We have now completed WC calculations in SIESTA 5.4.2 for 12 films with (001) faces, and the table below gives the resulting electron affinity and ionisation energy for each of them.

| crystal | crystal structure | film | electron affinity (eV) | ionisation energy (eV) |
|---|---|---|---|---|
| PbS(001) | rock salt | 9.0 Å | 3.534 | 4.467 |
| HfTiO4(001) | – | 7 Å, O at the surface | 4.059 | 7.071 |
| Sr2PbSe3(001) | – | 9 Å, Sr at the surface | 2.755 | 4.046 |
| Mg2PbSe3(001) | – | 9 Å, Mg at the surface | 4.708 | 5.016 |
| BaO(001) | rock salt | 8.2 Å | 0.334 | 2.443 |
| GeSnO4(001) | – | 8 Å, O at the surface | 6.401 | 7.246 |
| PbSe(001) | – | 9 Å, Pb at the surface | 3.748 | 4.538 |
| LiAlO2(001) | P4_12_12 | 7.8 Å | 2.637 | 6.337 |
| Si(001) | diamond | 6.8 Å, H-capped | 3.661 | 5.250 |
| CdSb(001) | Pbca | 17.1 Å | 3.972 | 4.394 |
| HfTiSeO3(001) | – | 7 Å, Se at the surface | 4.692 | 5.973 |
| SnO2(001) | rutile | 8.0 Å | 6.102 | 6.382 |

In most cases, the crystals whose ionisation energy is higher are also those whose electron affinity is larger. This tendency does not hold everywhere. LiAlO2(001) has a higher ionisation energy than CdSb(001) (6.337 eV against 4.394 eV), yet its electron affinity of 2.637 eV is smaller than the 3.972 eV of CdSb(001). The mean ionisation energy of the 6 crystals that contain oxygen is 5.909 eV. The crystals that remain have a mean ionisation energy of 4.619 eV. The ionisation energy ranges from 2.443 eV for BaO(001) up to 7.246 eV for GeSnO4(001).